### Mean nearest-neighbour distance, density and formation energy of crystals of space group R-3m

For 17 crystals of space group R-3m, the mean nearest-neighbour distance, density and formation energy listed here come from calculations with rev-vdW-DF2, carried out in CP2K 2026.2. The mean atomic mass does not come from the calculations at all but simply from the composition in the formula.

\begin{tabular}{lrrrr}
\hline
crystal & mean nearest-neighbour distance (Å) & density (g/cm³) & mean atomic mass (u) & formation energy (eV/atom) \\
\hline
Mg3ZnSe4 & 2.740 & 4.5 & 56.8 & -1.01 \\
Bi8S9 & 2.860 & 6.9 & 115.3 & -0.38 \\
Sn2SeS & 2.983 & 5.3 & 87.1 & -0.52 \\
NaInF4 & 2.206 & 4.5 & 35.6 & -2.63 \\
Sc2Te2Se & 2.834 & 5.1 & 84.8 & -1.47 \\
Bi8Se9 & 2.970 & 7.6 & 140.2 & -0.32 \\
GeSb2Se4 & 2.813 & 6.0 & 90.3 & -0.06 \\
Sn8Te4SeS3 & 3.046 & 5.7 & 102.2 & -0.43 \\
Nb2V2WC5 & 2.151 & 8.6 & 53.2 & -0.42 \\
SrCN2 & 1.594 & 3.0 & 31.9 & -0.95 \\
BaSr4 & 4.259 & 2.9 & 97.6 & 0.00 \\
Cd2SeS & 2.804 & 6.3 & 84.0 & -0.59 \\
SnSb2Te4 & 3.123 & 6.2 & 124.7 & -0.18 \\
NaInCl4 & 2.671 & 3.2 & 46.6 & -1.36 \\
Bi2Te2Se & 3.107 & 7.4 & 150.4 & -0.34 \\
LaIr3 & 2.758 & 15.9 & 178.9 & -0.46 \\
Sb2Te2Se & 3.043 & 6.0 & 115.5 & -0.21 \\
\hline
\end{tabular}

There is a general trend linking the two properties. Crystals whose mean atomic mass is higher mostly have a mean nearest-neighbour distance that is larger too. The comparison between LaIr3 and BaSr4 breaks the pattern. The mean atomic mass is 178.9 u for LaIr3 and 97.6 u for BaSr4, but the mean nearest-neighbour distance of LaIr3, 2.758 Å, is smaller than the 4.259 Å found for BaSr4. At one end of the range stands BaSr4, whose mean nearest-neighbour distance of 4.259 Å is the largest here. At the other end is SrCN2, with 1.594 Å.